## Computed shear modulus and elastic constant C33 of crystals of space group R-3m

For 19 crystals of space group R-3m, we calculated the shear modulus and elastic constant C33 with SevenNet-0 in SevenNet 0.13.0, and the results are collected below.

\begin{tabular}{lrr}
\hline
crystal & shear modulus (GPa) & C33 (GPa) \\
\hline
Hf6TiC7 & 147.7 & 399.5 \\
HfAlC2 & 110.3 & 339.0 \\
ZrAlC2 & 107.1 & 257.8 \\
TiCrC2 & 103.8 & 462.6 \\
AlCuO2 & 70.3 & 556.1 \\
Al4CoNiRu2 & 49.5 & 299.1 \\
Zr2NO & 48.3 & 228.5 \\
LaY4P5 & 41.5 & 123.8 \\
Al4Ni3Ag & 37.4 & 308.8 \\
LaY4As5 & 33.1 & 105.4 \\
Mg2SeS & 31.5 & 118.1 \\
Zr3HfS8 & 27.7 & 150.3 \\
Al4NiAg3 & 27.2 & 215.1 \\
K2Al2SO3 & 24.9 & 98.7 \\
Pb2SeS & 21.0 & 61.8 \\
YScTe2 & 20.7 & 63.8 \\
Sn2SeS & 19.2 & 64.4 \\
ZnGeTe2 & 17.4 & 64.6 \\
CsNaF2 & 9.7 & 46.9 \\
\hline
\end{tabular}

There is a general tendency here: where the shear modulus is higher, the elastic constant C33 is usually higher as well. Comparing HfAlC2 and AlCuO2 shows an exception. The shear modulus is higher for HfAlC2 (110.3 GPa) than for AlCuO2 (70.3 GPa). The elastic constant C33, however, is lower for HfAlC2 (339.0 GPa) than for AlCuO2 (556.1 GPa). The mean elastic constant C33 is 364.7 GPa for the 4 crystals that contain carbon and 167.0 GPa for all the others.